The table lists 7 crystals of space group I-42d together with their minimum direct gaps, as calculated with RPBE in GPAW. For the geometry, we relied on structures relaxed earlier with PBE. The mean atomic mass is not a calculated result. It follows directly from the formula.

```
crystal	minimum direct gap (eV)	mean atomic mass (u)
SiSe2	2.6	62.01
GeSe2	1.9	76.86
MnCdSe2	1.4	81.32
AlCuTe2	1.1	86.43
SnSe2	1.5	92.22
MnCdTe2	1.5	105.64
HfSe2	2.3	112.14
```

As far as this table goes, the minimum direct gap and the mean atomic mass look unrelated. For SiSe2 2.6 eV, GeSe2 1.9 eV, SnSe2 1.5 eV, with one element swapped for the next one down the group, the minimum direct gap decreases step by step.